### Change in volume per atom and distance to the site's neighbours across a set of point defects in crystals that contain sulfur

Calculations with PET-OMat-S+D3(BJ) in UPET 0.3.1 provide the change in volume per atom and distance to the site's neighbours of the 10 point defects in crystals that contain sulfur gathered in the table below.

```
crystal     crystal structure                                              defect  change in volume (%)  mean distance to neighbours (Å)
PtSnSe2S2                P2/m                          Nb-doped, cell of 24 atoms                  2.55                           2.5839
GaInS2                  P-6m2                                             6.25% P                 -0.05                           2.3460
Zn3CdSe2S2               P3m1                                             12.5% P                 -0.74                           2.3273
ZnIn2S4                   I-4                                              10% Sn                 -0.04                           2.4379
CuBiSCl2                 Cmcm                                              25% Sn                 -0.32                           2.9844
Sn4Se7S                  P3m1                          Cl-doped, cell of 36 atoms                 -0.24                           2.8073
Sn2Se3S                  P3m1                                            5.56% Bi                  0.08                           2.8624
ZnS               zinc blende                                            12.5% Ag                  1.96                           2.4339
SiS2                CdI2 type                          Nb-doped, cell of 27 atoms                  1.82                           2.4517
SnS2                CdI2 type  11.1% Ga, +1.6% biaxial strain in the (0001) plane                 -0.50                           2.5280
```

The changes in volume per atom range from -0.74 % for Zn3CdSe2S2 with 12.5% P up to 2.55 % for Nb-doped PtSnSe2S2. No clear connection between the distance to the site's neighbours and the change in volume per atom can be made out in this table. A similar distance to the site's neighbours does not imply a similar change in volume per atom, as ZnIn2S4 with 10% Sn and Nb-doped SiS2 show: their distances to the site's neighbours of 2.4379 Å and 2.4517 Å nearly coincide, while their changes in volume per atom are -0.04 % and 1.82 %.